The outward shift of the neighbours, density of states near the Fermi level, maximum shift of a host atom and defect formation energy of 10 point defects in crystals that contain yttrium are given below. Each value is a calculated result. The calculations used PBEsol in the unnamed plane-wave code.

```
crystal     crystal structure                                             defect  mean outward shift of neighbours (Å)  DOS within 0.4 eV of the Fermi level (states/eV per atom)  max. shift of a host atom (Å)  defect formation energy (eV)
YBi                 rock salt                       Bi vacancy, cell of 31 atoms                                   0.0                                                      0.274                          0.018                           1.0
LuYB4C4                  P4/m                 Y-on-Lu antisite, cell of 40 atoms                                   0.0                                                      0.160                          0.019                          -0.3
Y2CS                     R-3m                        S vacancy, cell of 27 atoms                                   0.0                                                      0.214                          0.046                           4.4
YCu                 CsCl type                        Y vacancy, cell of 31 atoms                                   0.2                                                      0.720                          0.209                           2.4
Y8C3N                    R-3m  Y vacancy (next to 2 C and 1 N), cell of 23 atoms                                   0.2                                                      0.814                          0.219                           3.4
Y3Au4                     R-3         Au vacancy (site 3 of 3), cell of 27 atoms                                   0.0                                                      0.659                          0.233                           1.9
Y3Sc2InP6                P3m1    P-on-Y antisite (site 3 of 3), cell of 48 atoms                                  -0.2                                                      0.213                          0.261                           4.5
Y3Hf3CoHg2               Amm2                Co-on-Hg antisite, cell of 27 atoms                                  -0.1                                                      1.158                          0.317                           0.7
Y4Sn3                   I-43d                        Y vacancy, cell of 27 atoms                                  -0.1                                                      0.595                          0.322                           3.1
YMgAg                   P-62m         Mg vacancy (9-fold site), cell of 26 atoms                                  -0.2                                                      0.906                          0.790                           0.7
```

Crystals with a larger maximum shift of a host atom mostly have a smaller outward shift of the neighbours. This is a tendency, not a strict rule. The Y vacancy in YCu and the Bi vacancy in YBi go against this tendency. The Y vacancy in YCu has the larger maximum shift of a host atom, 0.209 Å against 0.018 Å. Yet its outward shift of the neighbours is larger, 0.2 Å against 0.0 Å. The Mg vacancy in YMgAg has the largest maximum shift of a host atom in the table, at 0.790 Å. The Bi vacancy in YBi has the smallest, at 0.018 Å. Among the crystals here, 3 contain carbon. For these, the maximum shift of a host atom averages 0.095 Å. For all others it averages 0.307 Å. All defects here carry no charge. The energies refer to exchange of atoms with the pure elements.